### Calculated values: density, band gap and mean nearest-neighbour distance of crystals that contain magnesium

The following table gives calculated density, band gap and mean nearest-neighbour distance for 11 crystals that contain magnesium. The calculations used LDA as implemented in VASP 6.6.1. Unlike the other columns, the mean atomic mass derives from the formula rather than from the calculations.

\begin{tabular}{lrrrr}
\hline
crystal & density (g/cm³) & band gap (eV) & mean atomic mass (u) & mean nearest-neighbour distance (Å) \\
\hline
MgAl (R-3m) & 2.3 & 0.0 & 25.64 & 2.96 \\
Mg2PbBiBr3 (P4/mmm) & 5.7 & 0.0 & 100.64 & 2.90 \\
Mg4Bi2Se (P4/mmm) & 5.2 & 0.0 & 84.88 & 2.85 \\
Mg3Cd4HgSe8 (Pm) & 5.3 & 0.7 & 84.68 & 2.57 \\
Mg2C (antifluorite) & 2.6 & 0.8 & 20.21 & 2.32 \\
MgSb (Pbca) & 4.4 & 0.8 & 73.03 & 2.80 \\
Mg3HgTe4 (P-43m) & 5.0 & 1.2 & 97.99 & 2.77 \\
MgZnSe2 (P-4m2) & 4.4 & 1.8 & 61.91 & 2.46 \\
MgZnO2 (Imma) & 5.5 & 2.0 & 30.42 & 2.09 \\
MgTiO3 (C2/m) & 3.6 & 3.5 & 24.03 & 1.84 \\
Mg2HfGeO6 (R3) & 6.4 & 4.2 & 39.57 & 1.94 \\
\hline
\end{tabular}

In most pairs of crystals, the one whose band gap is larger has the smaller mean nearest-neighbour distance. MgSb has a larger band gap than Mg3Cd4HgSe8 (0.8 eV against 0.7 eV), yet its mean nearest-neighbour distance is larger, at 2.80 Å against 2.57 Å. The mean nearest-neighbour distance ranges from 1.84 Å for MgTiO3 to 2.96 Å for MgAl. LDA typically underestimates band gaps relative to measurement.